### Crystals of four elements and their longitudinal speed of sound, transverse speed of sound, volume per atom and shear modulus

The table below lists the longitudinal speed of sound, transverse speed of sound, volume per atom and shear modulus of 14 crystals of four elements, as calculated with SG4 in VASP 6.6.1.

<table>
<tr><th>crystal</th><th>structure</th><th>longitudinal speed of sound (km/s)</th><th>transverse speed of sound (km/s)</th><th>volume per atom (Å³)</th><th>shear modulus (GPa)</th></tr>
<tr><td>Ba2ZrTiO6</td><td>Fm-3m</td><td>7.0</td><td>4.1</td><td>13.50</td><td>104.31</td></tr>
<tr><td>Ga3CuP2Se2</td><td>P-4m2</td><td>5.1</td><td>2.8</td><td>20.68</td><td>38.09</td></tr>
<tr><td>MgAlGaO4</td><td>Imma</td><td>8.3</td><td>4.5</td><td>9.96</td><td>87.74</td></tr>
<tr><td>Al4GaAs3N2</td><td>I-4m2</td><td>6.4</td><td>3.4</td><td>17.03</td><td>49.36</td></tr>
<tr><td>Ba2HfSe2S2</td><td>I4/mmm</td><td>4.1</td><td>2.3</td><td>27.71</td><td>30.39</td></tr>
<tr><td>Ga3CuP2S2</td><td>P-4m2</td><td>5.7</td><td>3.1</td><td>19.10</td><td>42.24</td></tr>
<tr><td>Mg2Al3GaO8</td><td>R-3m</td><td>8.8</td><td>4.8</td><td>9.72</td><td>93.03</td></tr>
<tr><td>Al4GaSb2As3</td><td>I-4m2</td><td>5.1</td><td>2.8</td><td>25.02</td><td>33.72</td></tr>
<tr><td>Mg2AlGa3O8</td><td>R-3m</td><td>7.8</td><td>4.1</td><td>10.19</td><td>81.85</td></tr>
<tr><td>Ga3CuP2Te2</td><td>P-4m2</td><td>4.7</td><td>2.5</td><td>23.11</td><td>34.39</td></tr>
<tr><td>GaHgSbTe</td><td>R3m</td><td>3.3</td><td>1.7</td><td>31.24</td><td>20.58</td></tr>
<tr><td>AlTlAsP</td><td>R3m</td><td>4.3</td><td>2.3</td><td>24.70</td><td>30.90</td></tr>
<tr><td>Ga2TeSeS</td><td>Cc</td><td>3.2</td><td>1.9</td><td>26.37</td><td>18.08</td></tr>
<tr><td>Al4GaAs3P2</td><td>I-4m2</td><td>6.1</td><td>3.4</td><td>21.70</td><td>41.60</td></tr>
</table>

Among the crystals in the table, GaHgSbTe has the largest volume per atom, at 31.24 Å³, while Mg2Al3GaO8 has the smallest, at 9.72 Å³. A higher longitudinal speed of sound is usually accompanied by a smaller volume per atom in this table. Not every crystal fits. Al4GaSb2As3 has a higher longitudinal speed of sound than Ga3CuP2Te2 (5.1 km/s against 4.7 km/s), but a larger volume per atom (25.02 Å³ against 23.11 Å³).